We calculated the Poisson's ratio and longitudinal speed of sound of 15 crystals that contain sulfur with PET-OMat-S in UPET, and the table collects the results. The mean atomic mass was obtained from the chemical formula rather than from the calculations.

| crystal | Poisson's ratio | longitudinal speed of sound (km/s) | mean atomic mass (u) |
|---|---|---|---|
| Hg2Pb2Se3S (Pm) | 0.3509 | 2.680 | 135.57 |
| Hg5Se3S2 (I-4m2) | 0.3420 | 2.918 | 130.40 |
| SnPb5Se3S3 (C2/m) | 0.2826 | 3.318 | 123.98 |
| Pb4Se5S3 (Cm) | 0.2869 | 2.738 | 109.99 |
| Cd6Te3SeS2 (Cm) | 0.3453 | 3.376 | 100.03 |
| Ba2SeS (P4/mmm) | 0.2502 | 3.852 | 96.42 |
| Cd5TeSe3S (Imm2) | 0.3429 | 3.500 | 95.86 |
| Ga4Ag2As2Se3S (C2) | 0.3106 | 4.054 | 76.12 |
| Pt2MoSnS8 (C2/m) | 0.2675 | 3.677 | 71.78 |
| SrSnS2 (P2_1/c) | 0.2623 | 3.700 | 67.61 |
| Ag4SiGeS6 (P1) | 0.3594 | 3.974 | 60.38 |
| Ge3SnS4 (Cmmm) | 0.2870 | 4.940 | 58.10 |
| CaMnSeS (Cm) | 0.2963 | 5.018 | 51.51 |
| Sc3AlGa4S12 (R3) | 0.3857 | 5.197 | 41.27 |
| ScS (rock salt) | 0.3197 | 6.473 | 38.51 |

ScS has the highest longitudinal speed of sound in the table, 6.473 km/s, and Hg2Pb2Se3S the lowest, 2.680 km/s. The mean atomic mass and the longitudinal speed of sound tend to move in opposite directions: a higher mean atomic mass usually means a lower longitudinal speed of sound. Ba2SeS and Pt2MoSnS8 go against this tendency: Ba2SeS has the higher mean atomic mass (96.42 u against 71.78 u), yet its longitudinal speed of sound, 3.852 km/s, is higher than that of Pt2MoSnS8, 3.677 km/s. Of the crystals listed, 3 contain lead. Their mean longitudinal speed of sound is 2.912 km/s, compared with 4.223 km/s for the others.